## Computed mean nearest-neighbour distance and lattice parameter c of selected crystals of space group Cc

Listed below are the calculated mean nearest-neighbour distance and lattice parameter c of 10 crystals of space group Cc. The calculations were done with SevenNet-l3i5+D3(BJ) in SevenNet 0.13.0.

| crystal | mean nearest-neighbour distance (Å) | c (Å) |
|---|---|---|
| WMoSe4 | 2.53 | 5.696 |
| Si2GeN4 | 1.75 | 5.687 |
| Si2CSO | 1.79 | 5.546 |
| Al2GaSb3 | 2.64 | 7.503 |
| Al2GaP3 | 2.35 | 6.667 |
| GaIn2N3 | 2.03 | 5.907 |
| AlInAsP | 2.44 | 7.063 |
| Mg2TiGeO6 | 1.82 | 5.581 |
| Mg2SiGeO6 | 1.75 | 5.413 |
| GaIn2Sb3 | 2.71 | 7.838 |

In most cases, a larger mean nearest-neighbour distance goes together with a larger lattice parameter c. The trend does not hold for WMoSe4 and Al2GaP3. Although WMoSe4 has the larger mean nearest-neighbour distance of the two (2.53 Å against 2.35 Å), its lattice parameter c is smaller than that of Al2GaP3 (5.696 Å against 6.667 Å).